### Crystals that contain sulfur and their volume per atom, density and band gap

For 9 crystals that contain sulfur, the volume per atom, density and band gap were obtained from r2SCAN+D3(BJ) calculations carried out with the unnamed plane-wave code, and the results are collected in the following table.

```
crystal     structure  volume per atom (Å³)  density (g/cm³)  band gap (eV)
Zr4Te5S3           Cm                 28.36             5.36           0.00
TaWS4             R3m                 18.53             7.36           0.00
Hf4Te7S          P3m1                 30.05             7.55           0.00
Hf2TeS3         P-3m1                 24.99             6.43           0.36
Hf2Sn2SeS7       P3m1                 23.10             5.38           1.05
H3C4S2NO          P-1                 12.21             1.80           1.29
La2S3           P-3m1                 26.44             4.70           2.64
Zn6SeS5          P31m                 19.77             4.42           2.67
CS2              R-3c                 26.22             1.61           3.14
```

Among the crystals in the table, Hf4Te7S has the highest density, at 7.55 g/cm³, while CS2 has the lowest, at 1.61 g/cm³. A larger band gap is usually accompanied by a lower density in this table.

Not every crystal fits. Hf2TeS3 has a larger band gap than Zr4Te5S3 (0.36 eV against 0.00 eV), but a higher density (6.43 g/cm³ against 5.36 g/cm³). Splitting the table into the 3 crystals that contain hafnium and the remainder gives mean densities of 6.45 g/cm³ and 4.21 g/cm³, respectively.